**Electronic permittivity, maximum zone-centre phonon frequency without LO shift, lattice parameter a and static permittivity of crystals with the rock-salt structure**

The table lists the electronic permittivity, maximum zone-centre phonon frequency without LO shift, lattice parameter a and static permittivity of 6 crystals with the rock-salt structure, calculated with PBE in ABINIT 10.8.3.

| crystal | electronic relative permittivity | max. phonon at Γ, no LO shift (cm⁻¹) | a (Å) | static relative permittivity |
|---|---|---|---|---|
| CaS | 5.02 | 215 | 5.71 | 12.3 |
| MgO | 3.25 | 371 | 4.25 | 11.0 |
| LiH | 4.38 | 591 | 4.01 | 14.7 |
| LiI | 4.13 | 122 | 6.02 | 20.4 |
| LiBr | 3.42 | 143 | 5.51 | 17.3 |
| KH | 2.73 | 434 | 5.70 | 8.4 |

The maximum zone-centre phonon frequency without LO shift and the lattice parameter a tend to move in opposite directions: a higher maximum zone-centre phonon frequency without LO shift usually comes with a smaller lattice parameter a. CaS and LiBr go against this tendency. CaS has the higher maximum zone-centre phonon frequency without LO shift (215 cm⁻¹ against 143 cm⁻¹), yet its lattice parameter a is larger: 5.71 Å against 5.51 Å. The maximum zone-centre phonon frequency without LO shift ranges from 122 cm⁻¹ for LiI to 591 cm⁻¹ for LiH.